This table holds density and band gap of 12 crystals that contain barium. Each value is an r2SCAN result from VASP.

```
crystal        structure  density (g/cm³)  band gap (eV)
BaS             P6_3/mmc             3.52          2.905
BaC2              I4/mmm             3.87          1.937
Ba2N                R-3m             4.51          0.000
BaTiS2O           P4/mmm             4.57          0.558
Ba3AgN          P6_3/mmc             5.12          0.000
BaSbPO2           P4/mmm             5.85          0.000
BaZr2SnO6           Pmm2             6.01          3.157
Ba3Ti2SnO9          Cmmm             6.45          2.694
Ba2VBiN4            P4mm             6.79          0.000
BaTi2PbO6           I4mm             6.86          2.280
Ba2Pd4BiAs3         I4mm             7.91          0.000
BaSr2Hf4PbO12     P4/mmm             8.44          4.060
```

Across these crystals, band gap does not follow density in any clear way. With density values of 6.79 g/cm³ and 6.86 g/cm³, Ba2VBiN4 and BaTi2PbO6 are almost alike. In band gap they are not: 0.000 eV against 2.280 eV. Mean band gap: 0.000 eV for the 3 crystals that contain nitrogen, 1.955 eV for the others.